# Calculated ionisation energy, band gap and electron affinity of sheets that contain tin

I used VASP with PBEsol to calculate the ionisation energy, band gap and electron affinity of 11 sheets that contain tin. The table collects the results. The structures used here were relaxed beforehand with PBE.

```
crystal	ionisation energy (eV)	band gap (eV)	electron affinity (eV)
TiSn2Se6	5.832	0.000	5.774
Sn2Pb2SO3	4.480	1.849	2.631
PtSnS4	6.117	1.195	4.922
GeSnSb4Te8	4.816	0.474	4.341
PbSnS2	4.400	1.207	3.193
SnPbO2	4.627	2.392	2.235
GeSnSe2S2	5.936	0.271	5.665
GeSnSe4	5.839	0.216	5.622
SnBrN	6.347	1.331	5.016
ZrSn3S8	6.622	0.664	5.958
V2Sn3O8	5.697	2.166	3.531
```

In most pairs of crystals, the one with the larger band gap has the smaller electron affinity. The tendency does not hold for ZrSn3S8 and GeSnSe4. The band gap of ZrSn3S8 is larger (0.664 eV against 0.216 eV), but its electron affinity (5.958 eV) is larger than that of GeSnSe4 (5.622 eV). Of the crystals listed, SnPbO2 has the largest band gap (2.392 eV) and TiSn2Se6 the smallest band gap (0.000 eV).